We look at 11 films with (110) faces. The table gives their ionisation energy, band gap and electron affinity. The values were calculated in VASP with HSE06. Before these calculations, the structures had been relaxed with PBEsol.

| crystal | crystal structure | film | ionisation energy (eV) | band gap (eV) | electron affinity (eV) |
|---|---|---|---|---|---|
| CdS(110) | rock salt | 17.2 Å | 5.5 | 0.8 | 4.705 |
| GaAgSe2(110) | I-42d | 6.3 Å | 6.4 | 2.2 | 4.218 |
| InSb(110) | zinc blende | 11.6 Å | 4.9 | 1.2 | 3.705 |
| YInP2(110) | – | 8 Å, Y at the surface | 4.7 | 1.1 | 3.592 |
| ZnCdTe2(110) | I-42d | 4.4 Å | 5.9 | 3.0 | 2.884 |
| Pb4Se3S(110) | P4/mmm | 6.0 Å | 4.7 | 1.9 | 2.776 |
| PbSnS2(110) | P4/mmm | 5.9 Å | 4.6 | 2.0 | 2.591 |
| SiGe(110) | zinc blende | 3.9 Å, H-capped | 5.4 | 2.9 | 2.532 |
| Lu2Si2O7(110) | C2/m | 15.9 Å | 7.8 | 5.8 | 2.042 |
| BaS(110) | rock salt | 6.7 Å | 4.0 | 2.0 | 1.971 |
| Mg3HF5(110) | – | 10 Å, H at the surface | 6.6 | 4.9 | 1.739 |

Of all the crystals, CdS(110) has the largest electron affinity. It is 4.705 eV. At the other end stands Mg3HF5(110), with 1.739 eV. As a rule, the electron affinity is smaller in the crystals whose band gap is larger. The rule is not strict. The trend has exceptions. One is ZnCdTe2(110). Its band gap is 3.0 eV, above the 2.0 eV of BaS(110). But its electron affinity, 2.884 eV, is larger than the 1.971 eV of BaS(110).